**Data brief: shear modulus, Poisson's ratio, bulk modulus and transverse speed of sound of crystals of space group Imm2**

This brief covers 11 crystals of space group Imm2. Their shear modulus, Poisson's ratio, bulk modulus and transverse speed of sound were calculated with SevenNet-l3i5, run in SevenNet 0.13.0.

```
crystal	shear modulus (GPa)	Poisson's ratio	bulk modulus (GPa)	transverse speed of sound (km/s)
TiNbVN3	102.9	0.35	319	3.9
SiGeSnPbO8	88.8	0.29	178	3.6
CuSi2P3	38.1	0.31	88	3.4
Al2Ga3AsP4	38.9	0.28	75	3.3
CoNiCu	85.4	0.33	220	3.1
Ta4Si7Ge	86.6	0.34	239	3.0
Si3Ge7	35.1	0.30	75	2.8
TaPd3Rh5	57.5	0.38	225	2.1
MgZn2Cd2Te5	14.6	0.33	38	1.7
ZrSi2Ge2C	9.0	0.44	75	1.4
CdHg4Te5	12.1	0.34	34	1.3
```

Where the bulk modulus is higher, the shear modulus is mostly higher too. For TaPd3Rh5 and SiGeSnPbO8 the order is different: TaPd3Rh5 has the higher bulk modulus (225 GPa versus 178 GPa), while its shear modulus (57.5 GPa) is lower than that of SiGeSnPbO8 (88.8 GPa). Values of bulk modulus range from 34 GPa for CdHg4Te5 to 319 GPa for TiNbVN3.